This table holds calculated values of the maximum zone-centre phonon frequency without LO shift, bulk modulus and shear modulus for 14 crystals that contain platinum, obtained with PET-OMat-S in UPET.

```
crystal         structure  max. phonon at Γ, no LO shift (cm⁻¹)  bulk modulus (GPa)  shear modulus (GPa)
LaGdPt4             F-43m                                202.07                 145                54.07
AlCuPt       half-Heusler                                257.29                 131                10.62
TiPt2Mo5            P-4m2                                311.72                 233                71.76
Fe3Co2Pt3           P-4m2                                231.04                 138                71.74
Fe3Pd3Pt2           P-4m2                                205.98                 142                62.29
NaLaPt10           P6/mmm                                232.11                 165                68.05
Pt3Ir5Si8              Cm                                443.57                 197                82.80
MnNi6Pt5           P4/mmm                                254.47                 198                79.72
LiPdPt6            P4/mmm                                372.64                 202                76.61
CoNi2PtB4              Pm                                705.94                 268                91.84
PdPtGe2            Pmc2_1                                233.36                 132                46.40
Co2Ni5Pt           P4/mmm                                263.51                 185                94.61
Mn2Fe2Ni3Pt          Amm2                                283.25                 138                63.14
Ti2Pt2SiGe            R3m                                330.84                 158                62.74
```

On the whole, the shear modulus rises with the bulk modulus, with some exceptions. An exception is TiPt2Mo5: its bulk modulus of 233 GPa is higher than that of Co2Ni5Pt (185 GPa), while its shear modulus of 71.76 GPa is lower than that of Co2Ni5Pt (94.61 GPa). Likewise, Ti2Pt2SiGe has a higher bulk modulus than Fe3Co2Pt3 (158 GPa versus 138 GPa) and still has a shear modulus that is lower, with 62.74 GPa against 71.74 GPa. AlCuPt and PdPtGe2 have nearly the same bulk modulus, 131 GPa and 132 GPa, but their shear modulus differs clearly: 10.62 GPa against 46.40 GPa. Averaged over the 3 crystals that contain cobalt, the shear modulus is 86.06 GPa, compared with 61.65 GPa for the rest. The shear modulus is highest for Co2Ni5Pt, at 94.61 GPa, and lowest for AlCuPt, at 10.62 GPa.